The elastic constant C33, density, shear modulus and Debye temperature of 9 crystals of space group P-3m1 were calculated with MACE-MPA-0 by means of MACE 0.3.16. The values are reported in the table below.

```
crystal       C33 (GPa)  density (g/cm³)  shear modulus (GPa)  elastic Debye temperature (K)
TaW2MoN4            793           14.199                  184                            553
Hf2VN3              412           11.612                  124                            493
YGa2N3              368            6.595                   39                            366
HfTa2N3             355           14.447                   64                            316
ScIn2Cu3O6          293            5.571                   34                            346
LaSc2BiO6           193            5.885                   53                            407
Ni4Ag2Au3Sn3        117           11.798                   17                            159
MgZn2P2             112            4.026                   30                            347
NiSn2               111            7.777                    9                            130
```

As a rule, though not without exceptions, the crystals with the higher Debye temperatures are also those with the higher shear moduli. The tendency does not hold for YGa2N3 and HfTa2N3. Here YGa2N3 has the higher Debye temperature (366 K, against 316 K for HfTa2N3), but its shear modulus, 39 GPa, is lower than the 64 GPa found for HfTa2N3. Among the crystals listed, TaW2MoN4 has the highest Debye temperature, at 553 K, whereas the lowest Debye temperature, 130 K, belongs to NiSn2. The calculations do not establish that every one of these crystals can be made, and a number of them exist only on paper.